# Computed band gap, ionisation energy and electron affinity for a set of films with (010) faces

This table reports calculated band gap, ionisation energy and electron affinity for 12 films with (010) faces. All values come from PBE+D3(BJ) calculations performed in GPAW. The calculations were performed on structures that had been relaxed with PBE beforehand.

<table>
<tr><th>crystal</th><th>crystal structure</th><th>film</th><th>band gap (eV)</th><th>ionisation energy (eV)</th><th>electron affinity (eV)</th></tr>
<tr><td>GeSnO4(010)</td><td>P2_12_12</td><td>7.7 Å</td><td>1.145</td><td>7.171</td><td>6.0</td></tr>
<tr><td>SiGeN2O(010)</td><td>Cc</td><td>8.6 Å</td><td>2.307</td><td>6.373</td><td>4.1</td></tr>
<tr><td>Ge2N2O(010)</td><td>Cmc2_1</td><td>5.8 Å</td><td>1.614</td><td>6.249</td><td>4.6</td></tr>
<tr><td>ZnSiN2(010)</td><td>Pna2_1</td><td>9.5 Å</td><td>2.418</td><td>6.046</td><td>3.6</td></tr>
<tr><td>Li2AgBr3(010)</td><td>C2/m</td><td>18.0 Å</td><td>2.438</td><td>5.741</td><td>3.3</td></tr>
<tr><td>Al2GaP3(010)</td><td>Cc</td><td>11.7 Å</td><td>1.232</td><td>5.630</td><td>4.4</td></tr>
<tr><td>Al4SbAsP2(010)</td><td>Cm</td><td>10.1 Å</td><td>0.704</td><td>5.227</td><td>4.5</td></tr>
<tr><td>Ga6As5P(010)</td><td>Cm</td><td>6.1 Å</td><td>0.401</td><td>5.109</td><td>4.7</td></tr>
<tr><td>B2AsN(010)</td><td>C2/m</td><td>5.3 Å</td><td>0.296</td><td>5.088</td><td>4.8</td></tr>
<tr><td>Ga3SbAsP(010)</td><td>Cm</td><td>6.2 Å</td><td>0.303</td><td>4.988</td><td>4.7</td></tr>
<tr><td>Sb4Te3Se3(010)</td><td>C2/m</td><td>8.3 Å</td><td>1.075</td><td>4.794</td><td>3.7</td></tr>
<tr><td>Cu2ICl(010)</td><td>Pmc2_1</td><td>21.0 Å</td><td>0.629</td><td>4.165</td><td>3.5</td></tr>
</table>

The largest band gap in the table belongs to Li2AgBr3(010), with 2.438 eV. At the other end of the range lies B2AsN(010), with 0.296 eV. A positive relation between band gap and ionisation energy is apparent. Crystals whose band gap is larger generally have a higher ionisation energy, though not in every case. One departure from the trend concerns Li2AgBr3(010) and GeSnO4(010). With 2.438 eV against 1.145 eV, Li2AgBr3(010) has the larger band gap, but its ionisation energy (5.741 eV) is lower than that of GeSnO4(010) (7.171 eV). Crystals that contain arsenic, 4 in number, show a mean band gap of 0.426 eV, while the others show 1.607 eV.